Table of maximum shift of a host atom and outward shift of the neighbours for tungsten vacancies in crystals that contain silicon

For 9 tungsten vacancies in crystals that contain silicon I calculated the maximum shift of a host atom and outward shift of the neighbours with PET-MAD-S 1.6 in UPET 0.3.1. The results are in the table that follows.

```
crystal    crystal structure                                                    defect  max. shift of a host atom (Å)  mean outward shift of neighbours (Å)
WMoSi2Ge2               P4mm                               W vacancy, cell of 23 atoms                          0.068                                −0.023
TaW2Si6                 Fmmm                               W vacancy, cell of 26 atoms                          0.049                                 0.004
W3MoSi8                 Cmmm                 W vacancy (site 1 of 2), cell of 35 atoms                          0.048                                −0.022
TaW3Si8                 Pmmm                 W vacancy (site 1 of 2), cell of 23 atoms                          0.045                                −0.027
WMo2Si6                 C222                               W vacancy, cell of 35 atoms                          0.084                                −0.049
TiWSi2                  Imm2                               W vacancy, cell of 31 atoms                          0.180                                −0.068
WSiC2                   P3m1                 W vacancy (site 2 of 2), cell of 31 atoms                          0.324                                 0.088
WSi2                  I4/mmm                               W vacancy, cell of 26 atoms                          0.026                                −0.018
TiNbW2Si4               Pmm2  W vacancy (next to 6 Si, 4 Ti and 2 W), cell of 31 atoms                          0.099                                −0.038
```

Within this table, the maximum shift of a host atom does not follow the outward shift of the neighbours in either direction. Of all entries, the W vacancy in WSiC2 shows the largest outward shift of the neighbours (0.088 Å), while the W vacancy in TiWSi2 shows the smallest outward shift of the neighbours (−0.068 Å).